This entry collects degree of spin polarisation near the Fermi level, Fermi velocity and maximum atomic spin moment for 12 crystals of three elements. None of the values is measured: I calculated all of them in VASP with r2SCAN.

```
crystal                degree of spin polarisation (%)  mean Fermi velocity (×10⁵ m/s)  max. spin moment of an atom (μB)
GaFeCo2 (Heusler)                                 4.72                           5.020                             2.914
Mn2CoPd (P4/mmm)                                 26.33                           5.614                             3.729
HfCrN2 (P-6m2)                                   43.28                           2.962                             2.848
MnAuSi (half-Heusler)                            47.08                           9.131                             4.093
MnGaNi2 (Heusler)                                50.16                           4.253                             3.748
CuRu2Sn (Heusler)                                52.62                           4.025                             0.652
FePbO2 (P4/mmm)                                  55.82                           3.272                             3.466
CaNiO2 (P4/mmm)                                  56.56                           2.471                             0.549
Fe2CoSn (F-43m)                                  58.21                           3.167                             2.912
Co2NiSn (F-43m)                                  74.51                           2.121                             1.837
HoPtSb (half-Heusler)                            89.36                           0.935                             3.646
CdCoO2 (P4/mmm)                                  90.01                           1.982                             2.686
```

The highest Fermi velocity in the table belongs to MnAuSi (9.131 ×10⁵ m/s), the lowest to HoPtSb (0.935 ×10⁵ m/s). I see a general tendency for the degree of spin polarisation near the Fermi level to be lower in crystals whose Fermi velocity is higher. Compare CuRu2Sn and HfCrN2. Although the Fermi velocity of CuRu2Sn (4.025 ×10⁵ m/s) is higher than that of HfCrN2 (2.962 ×10⁵ m/s), the degree of spin polarisation near the Fermi level of CuRu2Sn (52.62 %) is higher than that of HfCrN2 (43.28 %). Likewise, MnAuSi runs against the tendency when set beside GaFeCo2: its Fermi velocity is higher (9.131 ×10⁵ m/s against 5.020 ×10⁵ m/s), while its degree of spin polarisation near the Fermi level is higher (47.08 % against 4.72 %). I compared the 3 crystals that contain manganese with the remainder. Their mean Fermi velocity is 6.333 ×10⁵ m/s, that of the others 2.884 ×10⁵ m/s.